Table of density of states near the Fermi level and work function for films that contain nitrogen

The table lists density of states near the Fermi level and work function for 8 films that contain nitrogen, calculated with PBE in Quantum ESPRESSO. All calculations used structures relaxed earlier with PBEsol.

```
crystal        crystal structure    film  DOS within 0.2 eV of the Fermi level (states/eV per atom)  work function (eV)
TaN(11-20)               WC type  10.2 Å                                                       0.42               4.432
HfTiN(110)                Pmn2_1   8.0 Å                                                       1.04               3.105
NbMoN2(11-20)              P-6m2   8.8 Å                                                       0.37               4.108
HfMoN2(11-20)              P-6m2   8.9 Å                                                       0.62               3.938
TaMoN2(10-10)              P-3m1   9.9 Å                                                       0.40               4.230
Ti2NCl(10-10)              P-3m1  10.5 Å                                                       0.54               3.727
HfN(110)               rock salt  12.7 Å                                                       0.43               3.716
VN(11-20)               wurtzite   8.9 Å                                                       0.80               3.898
```

At 4.432 eV, the work function of TaN(11-20) is the largest work function in the table. At 3.105 eV, that of HfTiN(110) is the smallest work function. A larger work function tends to go with a lower density of states near the Fermi level, with some exceptions. Compared with NbMoN2(11-20), TaN(11-20) has the larger work function (4.432 eV against 4.108 eV), yet its density of states near the Fermi level of 0.42 states/eV per atom is higher than the 0.37 states/eV per atom of NbMoN2(11-20). HfMoN2(11-20) and HfN(110) also depart from the tendency: the work function of HfMoN2(11-20) is larger (3.938 eV against 3.716 eV), but its density of states near the Fermi level is higher (0.62 states/eV per atom against 0.43 states/eV per atom).